## Calculated band gaps: crystals that contain boron

Here 7 crystals that contain boron are listed with band gaps. These values were calculated in the unnamed plane-wave code with HSE06. The mean atomic mass is not a calculated result. It follows from the formula.

```
crystal,structure,mean atomic mass (u),band gap (eV)
BN,zinc blende,12.4,5.8
BP,zinc blende,20.9,2.0
BAs,zinc blende,42.9,1.9
GaBAs2,I-42d,57.6,1.6
BP,P6_3/mmc,20.9,1.3
Ga3BAs4,Amm2,65.0,0.9
Ga2BAs3,P3m1,62.5,0.8
```

Of the crystals in the table, BN has the largest band gap, at 5.8 eV. The smallest band gap belongs to Ga2BAs3, at 0.8 eV. Crystals with a higher mean atomic mass mostly have a smaller band gap. The rule has exceptions. The tendency fails for BAs and BP (P6_3/mmc). The mean atomic mass is 42.9 u for BAs and 20.9 u for BP (P6_3/mmc). The band gap is 1.9 eV for BAs and 1.3 eV for BP (P6_3/mmc), so that of BAs is larger. In the table, 4 crystals contain arsenic. Their mean band gap is 1.3 eV, against 3.0 eV for the rest. One element moves down its group in BN 5.8 eV, BP (zinc blende) 2.0 eV, BAs 1.9 eV. The band gap declines at every step.